This table summarizes electron affinity and band gap of 10 films with (11-20) faces, as computed at the PBE level with VASP.

```
crystal         crystal structure             film  electron affinity (eV)  band gap (eV)
SiSnC2(11-20)              P6_3mc            6.7 Å                     4.4          0.596
HgZnTe2(11-20)               P3m1            6.8 Å                     3.9          1.432
AlSb(11-20)              wurtzite            4.4 Å                     3.8          1.527
Al2O3(11-20)                 R-3c            4.8 Å                     3.8          2.918
SiSn3(11-20)                  R3m  4.5 Å, H-capped                     3.5          1.534
Al2CO(11-20)                P-6m2            6.9 Å                     3.0          2.245
AlN(11-20)               wurtzite            7.8 Å                     3.0          2.699
YAl3N4(11-20)                P3m1            6.5 Å                     2.4          2.174
SiC(11-20)               wurtzite  7.7 Å, H-capped                     2.1          3.084
RbKH2(11-20)                 R-3m            8.3 Å                     1.0          2.376
```

The largest band gap in the table belongs to SiC(11-20) (3.084 eV), the smallest to SiSnC2(11-20) (0.596 eV). Where the band gap is larger, the electron affinity is usually smaller. For Al2O3(11-20) and YAl3N4(11-20), the trend is reversed: 2.918 eV against 2.174 eV in band gap, but 3.8 eV against 2.4 eV in electron affinity, so the electron affinity of Al2O3(11-20) is larger.